The table lists volume per atom and density of states near the Fermi level for 9 crystals that contain tantalum, all calculated at the r2SCAN-L level with VASP.

```
crystal            volume per atom (Å³)  DOS within 0.2 eV of the Fermi level (states/eV per atom)
TaWCN (Pmm2)                       10.7                                                      0.072
TaMoCN (Pmm2)                      10.7                                                      0.100
Zr3TaC4 (Pm-3m)                    12.5                                                      0.206
Ti3TaC4 (Pm-3m)                    10.4                                                      0.225
Ta2C (CdI2 type)                   13.9                                                      0.247
TiTa2Si2 (P4/mbm)                  15.4                                                      0.269
TaGe (P2_13)                       16.8                                                      0.309
Ta2WMo3 (P4/mmm)                   16.5                                                      0.479
TiTa2Mo3 (P4/mmm)                  16.5                                                      1.181
```

Of all entries, TiTa2Mo3 has the highest density of states near the Fermi level (1.181 states/eV per atom) and TaWCN the lowest (0.072 states/eV per atom). In general, density of states near the Fermi level and volume per atom go up together here, with a few departures.

Not every pair fits. Ti3TaC4 has 0.225 states/eV per atom for the density of states near the Fermi level and TaWCN has 0.072 states/eV per atom, but the volume per atom of Ti3TaC4 (10.4 Å³) is smaller than that of TaWCN (10.7 Å³). The 5 crystals that contain carbon have a mean density of states near the Fermi level of 0.170 states/eV per atom. The others average 0.559 states/eV per atom.